**Table of density and volume per atom for crystals of two elements**

We calculated the density and volume per atom of 10 crystals of two elements. The method was PET-OMat-S+D3(BJ), and the program was UPET. The results are in the table. The mean atomic mass came from the formula alone, not from the calculations.

| crystal | density (g/cm³) | mean atomic mass (u) | volume per atom (Å³) |
|---|---|---|---|
| CaF2 (fluorite) | 3.158 | 26 | 13.7 |
| AlN (WC type) | 3.917 | 20 | 8.7 |
| BaCl2 (Pnma) | 3.913 | 69 | 29.5 |
| BeTe (R-3m) | 5.135 | 68 | 22.1 |
| SrF2 (fluorite) | 4.224 | 42 | 16.5 |
| WS2 (R3m) | 7.787 | 83 | 17.6 |
| CdP4 (P2_1/c) | 3.939 | 47 | 19.9 |
| Na2Se3 (Cmc2_1) | 4.020 | 57 | 23.4 |
| HfO2 (CdI2 type) | 8.488 | 70 | 13.7 |
| HgSe (zinc blende) | 7.859 | 140 | 29.5 |

HfO2 had the highest density in the table, 8.488 g/cm³. CaF2 had the lowest, 3.158 g/cm³. We saw a tendency in the table. Where the density was higher, the mean atomic mass was mostly higher too. Compare SrF2 with BaCl2. The density of SrF2 was 4.224 g/cm³, that of BaCl2 was 3.913 g/cm³. The mean atomic mass came to 42 u and 69 u. So the mean atomic mass of SrF2 was lower, against the tendency. Why was BaCl2 less dense than SrF2 despite its heavier atoms? Its atoms took up more room, 29.5 Å³ against 16.5 Å³. Density is mean atomic mass divided by volume per atom, so the volume settled it. WS2 and HgSe had nearly the same density, 7.787 g/cm³ and 7.859 g/cm³. Their mean atomic mass differed clearly: 83 u against 140 u.